Minimum direct gap and effective electron mass for a set of crystals of three elements

For 17 crystals of three elements, the table gives the minimum direct gap and effective electron mass. The calculations used PBE as implemented in VASP.

\begin{tabular}{lrr}
\hline
crystal & minimum direct gap (eV) & electron mass (mₑ) \\
\hline
Zn6CdO7 (Imm2) & 0.4 & 0.084 \\
Rb5AuSb2 (R-3m) & 0.8 & 0.178 \\
AlGa3S6 (Cm) & 1.2 & 0.179 \\
MgZn7S8 (P3m1) & 2.2 & 0.183 \\
KBS2 (R3m) & 0.4 & 0.194 \\
AlGaO3 (Cm) & 3.1 & 0.307 \\
Y2Ge2O7 (Fd-3m) & 3.2 & 0.316 \\
Ga2CoO4 (spinel) & 1.0 & 0.336 \\
Mg2Al2O5 (P-1) & 3.3 & 0.391 \\
CsTlCl2 (P-3m1) & 3.7 & 0.455 \\
ZnSiO3 (Ibam) & 3.5 & 0.459 \\
HfSeO5 (Pnma) & 2.7 & 0.646 \\
Li6Hf2S7 (C2/c) & 1.9 & 0.865 \\
ZrHf3O8 (I-42m) & 4.5 & 0.882 \\
HfSO5 (Pnma) & 4.2 & 0.937 \\
SiCO4 (P2\_1) & 5.8 & 1.054 \\
K4P3Cl3 (Cm) & 1.9 & 1.466 \\
\hline
\end{tabular}

The effective electron mass tends to be larger in crystals whose minimum direct gap is larger. The tendency does not hold for CsTlCl2 and K4P3Cl3. Although the minimum direct gap of CsTlCl2 is larger (3.7 eV against 1.9 eV), its effective electron mass is smaller (0.455 mₑ against 1.466 mₑ). Averaged over the 10 crystals that contain oxygen, the minimum direct gap is 3.2 eV. The other crystals average 1.7 eV.